### Calculated band gaps of crystals that contain oxygen

The table lists the band gaps of 14 crystals that contain oxygen, calculated with MVS in VASP. All crystal structures had been relaxed with HSE06 before these calculations. The mean atomic mass in the table was obtained from the chemical formula and was not a result of the calculations.

```
crystal     structure  mean atomic mass (u)  band gap (eV)
RuPb2BiO6       Fm-3m                  82.0           0.00
Ba2RuBiO6       Fm-3m                  68.1           0.33
Ta2O5            Cmmm                  63.1           2.95
Lu2VBiO8          I-4                  61.5           2.79
LuVO4          I4_1/a                  48.3           3.14
BaCaGaRuO6      F-43m                  44.4           0.82
Rb2KNb3O9        P3m1                  42.2           3.26
ZrO2           P2_1/c                  41.1           4.35
BaCaAlRuO6      F-43m                  40.1           0.61
RbK2Nb3O9        P3m1                  39.1           3.15
BaCaRuBO6       F-43m                  38.5           0.29
SiO2           rutile                  20.0           6.97
SiO2           P3_221                  20.0           7.02
BeO          P4_2/mnm                  12.5           8.36
```

When the crystals were compared pairwise, the one with the higher mean atomic mass usually had the smaller band gap. For LuVO4 and BaCaRuBO6, the relation was reversed: LuVO4 had the higher mean atomic mass (48.3 u, compared with 38.5 u), yet its band gap (3.14 eV) was larger than that of BaCaRuBO6 (0.29 eV). With 8.36 eV, BeO showed the largest band gap of all entries. At the other end, the band gap of RuPb2BiO6 was 0.00 eV. A mean band gap of 0.41 eV was found for the 5 crystals that contain ruthenium, against 4.67 eV for the others.

The calculations say nothing about whether each of these crystals can be prepared. Some have only been proposed in theory.